Crystals of space group Cm: mean nearest-neighbour distance and effective electron mass

The mean nearest-neighbour distance and effective electron mass given here for 18 crystals of space group Cm are computed values. They come from r2SCAN calculations carried out with the unnamed plane-wave code. The column for mean atomic mass needs no calculation. The formula of each crystal determines it.

\begin{tabular}{lrrr}
\hline
crystal & mean atomic mass (u) & mean nearest-neighbour distance (Å) & electron mass (mₑ) \\
\hline
TaNbAl2O8 & 37.98 & 1.830 & 2.786 \\
ScAlGa2O6 & 30.74 & 1.868 & 0.384 \\
AlGa2InO6 & 37.72 & 1.876 & 0.284 \\
GaAl3N4 & 25.84 & 1.894 & 0.282 \\
Sc3AlGa2N6 & 32.11 & 1.971 & 0.349 \\
La2TaSbO8 & 59.04 & 2.027 & 1.448 \\
AlGa3P2N2 & 40.76 & 2.043 & 0.173 \\
Al2InB3As6 & 54.23 & 2.195 & 0.113 \\
LuYO3 & 62.37 & 2.198 & 1.124 \\
Al3Ga2InAs2P4 & 50.75 & 2.395 & 0.222 \\
Zn3Cd2Se2S3 & 67.51 & 2.396 & 0.149 \\
Ag10SbPS8 & 74.40 & 2.425 & 0.312 \\
Mg4ZnHgSe2S4 & 54.11 & 2.450 & 0.244 \\
Mg5HgSe2S4 & 50.69 & 2.483 & 0.263 \\
Al3Ga3Sb2As4 & 69.44 & 2.488 & 0.098 \\
AlGaSbAs & 73.35 & 2.512 & 0.068 \\
Mg3Be2CdTe6 & 80.75 & 2.601 & 0.198 \\
Na2Mg2SbP & 41.22 & 2.716 & 0.165 \\
\hline
\end{tabular}

Of all crystals listed, Na2Mg2SbP has the largest mean nearest-neighbour distance (2.716 Å). TaNbAl2O8 has the smallest mean nearest-neighbour distance (1.830 Å). Crystals with a higher mean atomic mass tend to have a larger mean nearest-neighbour distance. The trend is not strict. An example against the trend is Zn3Cd2Se2S3. Its mean atomic mass of 67.51 u exceeds the 41.22 u of Na2Mg2SbP. Its mean nearest-neighbour distance of 2.396 Å is nonetheless smaller than that of Na2Mg2SbP, which is 2.716 Å. Compare AlGa3P2N2 and Na2Mg2SbP. Their mean atomic masses are 40.76 u and 41.22 u, nearly equal. Their mean nearest-neighbour distances are 2.043 Å and 2.716 Å, clearly different.